Density and volume per atom of crystals of space group I4/mcm

Listed below are 17 crystals of space group I4/mcm with their density and volume per atom, as calculated with PBE in VASP. Mean atomic masses were taken from the composition given by each formula and were not part of the calculated results.

| crystal | mean atomic mass (u) | density (g/cm³) | volume per atom (Å³) |
|---|---|---|---|
| KSiSe3 | 60.8 | 4.1 | 24.77 |
| AlC2 | 17.0 | 2.9 | 9.86 |
| Sc2Ta | 90.3 | 6.6 | 22.83 |
| GeBiH3 | 56.9 | 7.6 | 12.39 |
| Na2Y | 45.0 | 2.0 | 37.91 |
| PdSn2Se5 | 92.3 | 6.5 | 23.70 |
| Sn2C | 83.1 | 7.0 | 19.71 |
| InTe | 121.2 | 6.0 | 33.63 |
| CaZrSe3 | 73.6 | 4.6 | 26.66 |
| GaBiSe3 | 103.1 | 6.9 | 24.77 |
| Mo5Si3 | 70.5 | 8.1 | 14.43 |
| Na2Nb | 46.3 | 2.6 | 29.29 |
| EuTe2 | 135.7 | 6.9 | 32.82 |
| NbAl2 | 49.0 | 4.2 | 19.41 |
| Si | 28.1 | 2.6 | 18.27 |
| GeSn2 | 103.3 | 6.7 | 25.71 |
| Al2H | 18.3 | 2.5 | 12.01 |

- No crystal in the table exceeded Mo5Si3 in density, which came to 8.1 g/cm³, and none fell below Na2Y, at 2.0 g/cm³.
- Crystals with a higher density tended to have a higher mean atomic mass as well.
- An exception was GeBiH3: its density of 7.6 g/cm³ was higher than the 6.0 g/cm³ of InTe, yet its mean atomic mass, 56.9 u, was lower than that of InTe, 121.2 u.
- InTe was the less dense of the two even though its atoms were heavier than those of GeBiH3. The reason was that they took up more room, with a volume per atom of 33.63 Å³ against 12.39 Å³.